For 8 crystals of three elements, the table reports band gap and effective hole mass as obtained from calculations with r2SCAN. These calculations were carried out in the unnamed code.

```
crystal,structure,band gap (eV),hole mass (mₑ)
SnSiO4,Pc,3.5,3.3
Sn2Sb2O7,Fd-3m,2.4,2.6
YGaN2,P-4m2,0.8,1.4
TiPbN2,Ima2,2.1,0.6
LiInTe2,P3m1,0.7,0.4
Y2AlN3,C2/m,1.0,0.4
MnCd3Te4,Pmm2,1.5,0.3
Si9GeSn2,Fmm2,0.4,0.2
```

In most cases, a larger effective hole mass goes with a larger band gap. One exception concerns YGaN2 and MnCd3Te4. Of the two, YGaN2 has the larger effective hole mass, at 1.4 mₑ compared with 0.3 mₑ. Its band gap of 0.8 eV is nevertheless smaller than the 1.5 eV found for MnCd3Te4. A mean effective hole mass of 2.0 mₑ is found for the 3 crystals that contain tin. The other crystals give a mean of 0.6 mₑ. The effective hole mass ranges from 0.2 mₑ for Si9GeSn2 to 3.3 mₑ for SnSiO4.